**Calculated band gaps for crystals that contain zirconium**

The table lists 8 crystals that contain zirconium with their band gaps. We calculated these values with LDA, using Quantum ESPRESSO. Structural relaxation preceded these calculations and used r2SCAN+D3(BJ). The mean atomic mass follows from the composition. It is not an output of the calculations.

```
crystal       structure  band gap (eV)  mean atomic mass (u)
ZrHfTa2Se8         P2/m          0.000                105.28
ZrHf2Se5S            Cm          0.388                 97.24
Zr3TeSe5           P3m1          0.000                 88.46
Zr2HfSe3S3         P3m1          0.500                 77.11
Zr2Te3Se             Pm          0.000                107.37
ZrSn3S8           P-3m1          0.475                 58.65
ZrSe3            P2_1/m          0.266                 82.03
ZrHf2Te3Se2S         Cm          0.000                113.45
```

In most cases, the crystals with a higher mean atomic mass have a smaller band gap. The trend does not hold for ZrHf2Se5S and Zr3TeSe5. ZrHf2Se5S has a mean atomic mass of 97.24 u, which is higher than the 88.46 u of Zr3TeSe5. Its band gap of 0.388 eV is still larger than the 0.000 eV of Zr3TeSe5. For the 3 crystals that contain tellurium, the band gap averages 0.000 eV. For the others, it averages 0.326 eV. Band gaps calculated with LDA are usually smaller than measured ones.